## Results for sheets that contain sulfur: ionisation energy, electron affinity and band gap

The ionisation energy, electron affinity and band gap of 8 sheets that contain sulfur were computed in GPAW at the HSE06@PBE level and are listed here. Structures come from a prior relaxation with r2SCAN+D3(BJ).

| crystal | form | ionisation energy (eV) | electron affinity (eV) | band gap (eV) |
|---|---|---|---|---|
| Bi2Te2S | turned 180°, Te over S | 5.433 | 4.361 | 1.071 |
| ZrSn3S8 | 2 layers | 7.255 | 5.486 | 1.768 |
| ZrHf2Se2S4 | single layer | 6.478 | 4.676 | 1.802 |
| HfSn3S8 | 2 layers | 7.359 | 5.550 | 1.809 |
| Sb2S3 | 3 layers | 5.798 | 3.916 | 1.881 |
| WMo3S8 | single layer | 6.080 | 3.798 | 2.282 |
| SnS2 | 4 layers | 7.300 | 4.937 | 2.363 |
| SiS2 | 4 layers | 6.260 | 3.621 | 2.638 |

HfSn3S8 has the largest electron affinity, 5.550 eV, while SiS2 has the smallest, 3.621 eV. The electron affinity and the ionisation energy mostly rise together across the table. The tendency fails for Bi2Te2S and SiS2. Although Bi2Te2S has the larger electron affinity, 4.361 eV against 3.621 eV, its ionisation energy of 5.433 eV is lower than the 6.260 eV of SiS2. Of the crystals listed, 3 contain tin. Their mean electron affinity is 5.324 eV, while that of the others is 4.074 eV.